Each row is one of 11 crystals of three elements. The columns give the volume per atom, elastic constant C33 and elastic constant C12. These were calculated in UPET 0.3.1 with PET-MAD-S 1.6+D3(BJ).

```
crystal	structure	volume per atom (Å³)	C33 (GPa)	C12 (GPa)
GaInSb2	P3m1	31.428	99	32
Hg7Se2S5	I-4m2	26.697	62	37
HfSiSe	P4/nmm	18.008	101	71
ZrHfSe4	P-3m1	25.244	31	21
InGeTe3	R-3	30.993	27	25
Mg2SeS	P-4m2	24.087	66	29
HfSiC2	P3m1	12.965	394	92
KNaSe	P4/nmm	30.439	41	15
Y4As2Se3	P-6m2	27.590	123	63
HfSiC2	P6_3mc	12.982	291	99
GaIn4N5	R3m	14.610	286	105
```

The elastic constant C12 and the volume per atom tend to move in opposite directions. A higher elastic constant C12 mostly goes with a smaller volume per atom. One exception is GaInSb2. It has a higher elastic constant C12 than ZrHfSe4 (32 GPa against 21 GPa), but a larger volume per atom (31.428 Å³ against 25.244 Å³). Mean volume per atom of the 3 crystals that contain silicon: 14.652 Å³. Mean volume per atom of the others: 26.386 Å³.